The change in volume per atom and distance to the site's neighbours of point defects in crystals that contain silicon, calculated

Calculated values of change in volume per atom and distance to the site's neighbours follow for 17 point defects in crystals that contain silicon. Method: PBE. Program: VASP.

```
crystal    crystal structure                      defect  change in volume (%)  mean distance to neighbours (Å)
Si7Sn                  P-43m  Sb-doped, cell of 32 atoms                 -0.35                            2.588
LaPt2Si2              P4/nmm                    12.5% Ge                  0.92                            2.530
Ge2SiN4               P2_1/m  Al-doped, cell of 28 atoms                  1.74                            1.856
CoSi2               fluorite                    6.25% Ge                  1.03                            2.359
Si5Ge6Sn               P-4m2                      20% Al                  1.81                            2.523
WSiC2                    R3m                     12.5% P                  5.79                            2.185
V3Si                   Pm-3n                    12.5% As                  0.28                            2.656
HfNbSi2O8              I-4m2  In-doped, cell of 36 atoms                  3.27                            1.964
Si7GeC6                 Imm2                    14.3% In                  7.41                            2.242
SiO2                      C2                    12.5% Ga                  2.31                            1.844
SiC                   P6_3mc   N-doped, cell of 32 atoms                 -0.51                            1.930
SiGe2Sn                 P3m1  Sb-doped, cell of 36 atoms                  1.49                            2.777
RuSi                   P2_13  Sb-doped, cell of 32 atoms                  2.36                            2.821
Si3C                    R-3m   N-doped, cell of 32 atoms                  0.15                            2.043
CdSiH6                   R-3  Al-doped, cell of 32 atoms                 -0.07                            1.747
Si2GeSnO8               Pmmm  Bi-doped, cell of 48 atoms                  2.26                            2.124
SiGe4Sn3               P-43m                       25% P                 -0.88                            2.602
```

The change in volume per atom ranges from -0.88 % for SiGe4Sn3 with 25% P to 7.41 % for Si7GeC6 with 14.3% In. The change in volume per atom and the distance to the site's neighbours appear unrelated across this table. Mean change in volume per atom: 3.21 % for the 4 crystals that contain carbon, 1.24 % for the rest.